The table lists the lattice parameter a and density of 7 crystals of space group P-4m2 that contain antimony, which we calculate with optB88-vdW in CP2K 2026.2. We take the mean atomic mass from the formula, not from the calculations.

```
crystal   a (Å)  mean atomic mass (u)  density (g/cm³)
GaBSb2    4.050                 81.01             5.56
Al6BiSb5  4.437                 81.64             4.40
Ga2SbAs   4.262                 84.03             5.11
GaAlSb2   4.417                 85.06             4.66
ZnSnSb2   4.574                106.90             5.32
In6BiSb5  4.742                125.56             5.54
Tl6BiSb5  4.863                170.34             6.97
```

GaBSb2 gives the smallest lattice parameter a we find in this table, 4.050 Å, while Tl6BiSb5 gives the largest lattice parameter a, 4.863 Å. We see mean atomic mass and lattice parameter a move together in most rows: a crystal with a higher mean atomic mass usually has a larger lattice parameter a. Ga2SbAs and Al6BiSb5 go against this tendency: Ga2SbAs has the higher mean atomic mass (84.03 u against 81.64 u), yet its lattice parameter a is smaller, 4.262 Å against 4.437 Å. The 3 crystals that contain gallium have a mean lattice parameter a of 4.243 Å, the others one of 4.654 Å.